The table holds density and volume per atom for 9 crystals of two elements. The values come from PBE calculations run in Quantum ESPRESSO. The mean atomic mass is not a calculated result. It follows from the formula.

| crystal | structure | density (g/cm³) | mean atomic mass (u) | volume per atom (Å³) |
|---|---|---|---|---|
| Ta2N | P-31m | 15.462 | 125.30 | 13.5 |
| MnCo | CsCl type | 8.176 | 56.94 | 11.6 |
| Y3Pd4 | R-3 | 7.849 | 98.91 | 20.9 |
| Zr3N2 | R-3c | 6.904 | 60.34 | 14.5 |
| InBi | wurtzite | 6.712 | 161.90 | 40.1 |
| V2H | I4_1/amd | 5.917 | 34.30 | 9.6 |
| SrH2 | fluorite | 2.948 | 29.88 | 16.8 |
| AlP | R-3m | 2.244 | 28.98 | 21.4 |
| MgBe | Pmma | 1.865 | 16.66 | 14.8 |

Crystals with a higher density mostly have a higher mean atomic mass as well. The tendency fails for MnCo and InBi. Although MnCo has the higher density (8.176 g/cm³ against 6.712 g/cm³), its mean atomic mass is lower (56.94 u against 161.90 u).

InBi is less dense than MnCo although its atoms are heavier. The reason is that they take up more room: 40.1 Å³ against 11.6 Å³ per atom. The highest density in the table belongs to Ta2N (15.462 g/cm³), the lowest to MgBe (1.865 g/cm³).